Calculations with PBE+U in VASP were carried out for 13 crystals that contain oxygen, and the resulting volume per atom and maximum atomic spin moment are collected below.

```
crystal       structure  volume per atom (Å³)  max. spin moment of an atom (μB)
VCuOF4           P2_1/c                  12.5                              0.95
Na2VP2O8           P4bm                  13.5                              1.06
Ba4La2Ni6O13       Fmmm                  15.2                              1.77
InNi2Sb3O8         Ama2                  15.8                              1.79
SrTa2V2O9        Cmc2_1                  13.7                              1.93
CoCu4O3            Ima2                  13.6                              2.54
CrCoAg2O4          C2/m                  11.3                              2.94
Cr2CoO4          spinel                  10.8                              2.94
Cr2S3O9          P6_3/m                  14.0                              2.96
Na2Mn3O7            P-1                  12.0                              3.15
Ba2SrMn6O15        C2/m                  12.2                              3.34
VZnFeO4            Cmcm                  12.0                              3.75
Ba5Mn2SbO10      I4/mmm                  16.5                              3.79
```

Values of the maximum atomic spin moment range from 0.95 μB for VCuOF4 to 3.79 μB for Ba5Mn2SbO10. Within this set, the maximum atomic spin moment cannot be inferred from the volume per atom, as no clear relation between them is seen.